### The bulk modulus, maximum zone-centre phonon frequency without LO shift and shear modulus of crystals that contain calcium

The table below listed the bulk modulus, maximum zone-centre phonon frequency without LO shift and shear modulus of 13 crystals that contain calcium, all calculated with SevenNet-l3i5 in SevenNet 0.13.0.

| crystal | structure | bulk modulus (GPa) | max. phonon at Γ, no LO shift (cm⁻¹) | shear modulus (GPa) |
|---|---|---|---|---|
| BaCa2As2 | Cmc2_1 | 34.41 | 221.84 | 17 |
| Sr2CaF6 | Immm | 74.10 | 335.69 | 32 |
| BaCaFe2O6 | P4/mmm | 117.68 | 471.22 | 56 |
| CaAl2C2 | P-3m1 | 118.55 | 550.92 | 90 |
| Na2Ca6BiSbO12 | R-3 | 79.69 | 622.78 | 42 |
| Ca2In2O5 | Pmm2 | 83.97 | 676.37 | 32 |
| CaLaAlO4 | I4mm | 154.38 | 677.18 | 74 |
| SrCaHf2O6 | Amm2 | 146.39 | 757.13 | 86 |
| Ca2ZrSnO6 | P4/mmm | 153.46 | 818.73 | 81 |
| Ca2In2O5 | I4/mmm | 78.88 | 858.37 | 37 |
| CaCuH3 | cubic perovskite | 61.05 | 960.07 | 17 |
| BaCaH4 | Pmn2_1 | 30.51 | 1038.31 | 14 |
| CaCdS2O8 | Amm2 | 64.77 | 1075.19 | 27 |

The bulk modulus was highest for CaLaAlO4 and lowest for BaCaH4, with values of 154.38 GPa and 30.51 GPa. As a rule, though not without exceptions, the crystals with the higher shear modulus were also those with the higher bulk modulus. One exception was CaAl2C2. Its shear modulus of 90 GPa was higher than the 74 GPa of CaLaAlO4, but its bulk modulus of 118.55 GPa was lower than the 154.38 GPa of CaLaAlO4. For the 8 entries that contain oxygen, the mean bulk modulus came to 109.90 GPa, whereas the other entries gave 63.72 GPa.